The calculations cover 13 crystals that contain tungsten. They were run with LDA in Quantum ESPRESSO. The table collects the resulting formation energies. Note the difference in origin: the mean atomic mass is set by the formula, while the other values are calculated.

```
crystal    structure  formation energy (eV/atom)  mean atomic mass (u)
IrW           P4/nmm                       -0.10                   188
TiTaW2          Cmm2                       -0.02                   149
IrWS          Pmn2_1                        0.05                   136
TaCuRh3W         R3m                        0.01                   123
WS3          P-42_1m                       -0.14                    70
TiWC2           R-3m                       -0.53                    64
HfV2WS8         P2/m                       -1.01                    60
TiNb2WC4        P3m1                       -0.04                    58
ZrHfW2O10         P1                       -2.98                    57
Sr2NbWO6        P4/m                       -3.02                    55
W3MoO12         Cmmm                       -2.37                    52
TiWO4           Cmmm                       -2.84                    49
Ti3WO8            Cm                       -3.10                    38
```

IrWS has the highest formation energy here, 0.05 eV/atom. Ti3WO8 has the lowest, -3.10 eV/atom. Crystals with a higher mean atomic mass mostly have a higher formation energy as well. This is a tendency, not a strict rule. One exception is IrW against TaCuRh3W. IrW has the higher mean atomic mass (188 u against 123 u). Yet its formation energy is lower: -0.10 eV/atom against 0.01 eV/atom. WS3 and TiNb2WC4 give another counterexample. Here WS3 has a higher mean atomic mass than TiNb2WC4, at 70 u versus 58 u. But the formation energy of WS3 is lower, at -0.14 eV/atom versus -0.04 eV/atom. Among the crystals that contain oxygen, 5 in all, the mean formation energy is -2.86 eV/atom. Among the remaining ones it is -0.22 eV/atom.